# Calculated gap between filled and empty levels and maximum atomic spin moment for point defects in crystals that contain tin

Calculations with rSCAN in VASP 6.6.1 gave the gap between filled and empty levels and maximum atomic spin moment of 11 point defects in crystals that contain tin, which are collected in the table. The structures used were those relaxed previously with r2SCAN, a separate method.

```
crystal	crystal structure	defect	gap between filled and empty levels (eV)	max. spin moment of an atom (μB)
SiGe2SnO8	Cmmm	Ge vacancy, cell of 23 atoms	0.000	0.5
TiSn3S8	R-3m	P-doped, cell of 24 atoms	0.563	0.3
Ge3SnO8	P2	Ge vacancy (site 1 of 3), cell of 23 atoms	0.728	0.6
Si7Sn	P-43m	Sn vacancy, cell of 31 atoms	0.000	0.1
GeSn3O8	R-3	Sn vacancy, cell of 23 atoms	0.293	0.6
SnO2	P4_2/mnm	Mo-doped, cell of 24 atoms	0.000	1.7
Cs2SnSe3	C2/m	25% Sr	0.228	0.2
CdSnO3	R32	Ag-doped, cell of 30 atoms	0.000	0.4
HfSi2Ge2SnN8	P1	Si vacancy (site 2 of 2), cell of 27 atoms	0.627	0.6
WSnO5	C2	Bi-doped, cell of 28 atoms	0.000	0.2
WSnO4	P2_13	Al-doped, cell of 24 atoms	1.600	0.2
```

The gap between filled and empty levels does not follow the maximum atomic spin moment in any evident way here.